This table collects our PBE+D3 results for the electron affinity and minimum direct gap of 7 films that contain cadmium. We run all calculations in SIESTA 5.4.2. All structures have already been relaxed with PBE, and we use them as they are.

```
crystal           crystal structure   film  electron affinity (eV)  minimum direct gap (eV)
ZnCdHgS3(010)                    Cm  6.1 Å                    3.84                     1.83
AlInCdO4(11-20)                 R3m  5.0 Å                    4.66                     0.90
Cd3TeSeS(010)                  Imm2  8.8 Å                    4.10                     1.33
ZnCd2Te3(100)                 I-4m2  4.6 Å                    3.16                     2.20
Zn2Cd3TeSe4(010)                 Cm  4.3 Å                    3.31                     2.33
Zn4CdSe4S(100)                 Imm2  8.2 Å                    3.85                     2.05
Mg4CdO5(010)                   Immm  8.8 Å                    2.69                     2.18
```

- AlInCdO4(11-20) gives the smallest minimum direct gap we find in this table, 0.90 eV, while Zn2Cd3TeSe4(010) gives the largest minimum direct gap, 2.33 eV.
- In most cases, a larger minimum direct gap goes with a smaller electron affinity.
- Zn2Cd3TeSe4(010) and Mg4CdO5(010) go against this tendency. The minimum direct gap of Zn2Cd3TeSe4(010) is larger (2.33 eV against 2.18 eV), yet its electron affinity is larger (3.31 eV against 2.69 eV).
- Averaged over the 4 crystals that contain zinc, the minimum direct gap is 2.10 eV, against 1.47 eV for the remaining crystals.